## Table of band gap, elastic constant C11 and Debye temperature for crystals that contain barium

For this report I calculated the band gap, elastic constant C11 and Debye temperature of 8 crystals that contain barium with PBEsol, using the unnamed code, and the results are collected in the table. Unlike the other columns, the mean atomic mass comes from the formula and not from the calculations.

| crystal | band gap (eV) | C11 (GPa) | mean atomic mass (u) | elastic Debye temperature (K) |
|---|---|---|---|---|
| BaSrTi2O6 (R3m) | 2.14 | 285.7 | 41.7 | 485 |
| BaTiO3 (cubic perovskite) | 1.82 | 319.3 | 46.6 | 617 |
| Ba2NbGaO6 (P4/mmm) | 0.64 | 313.6 | 53.3 | 537 |
| Ba3InO (Pm-3m) | 0.00 | 57.1 | 108.6 | 184 |
| BaTiS3 (cubic perovskite) | 0.00 | 140.6 | 56.3 | 368 |
| Ba2ZrTiS6 (Fm-3m) | 0.00 | 147.8 | 60.6 | 354 |
| Ba2ZrTiSe6 (Fm-3m) | 0.00 | 116.9 | 88.8 | 258 |
| BaTiSe3 (cubic perovskite) | 0.00 | 109.2 | 84.4 | 259 |

Of all the crystals in the table, BaTiO3 has the highest Debye temperature (617 K) and Ba3InO the lowest (184 K). In general I found that a higher elastic constant C11 goes together with a higher Debye temperature, but not in every case. For Ba2ZrTiS6 and BaTiS3, the relation is reversed. The elastic constant C11 of Ba2ZrTiS6 is higher (147.8 GPa against 140.6 GPa), but its Debye temperature is lower (354 K against 368 K). The 4 crystals that contain oxygen have a mean Debye temperature of 456 K, while the others have a mean of 310 K.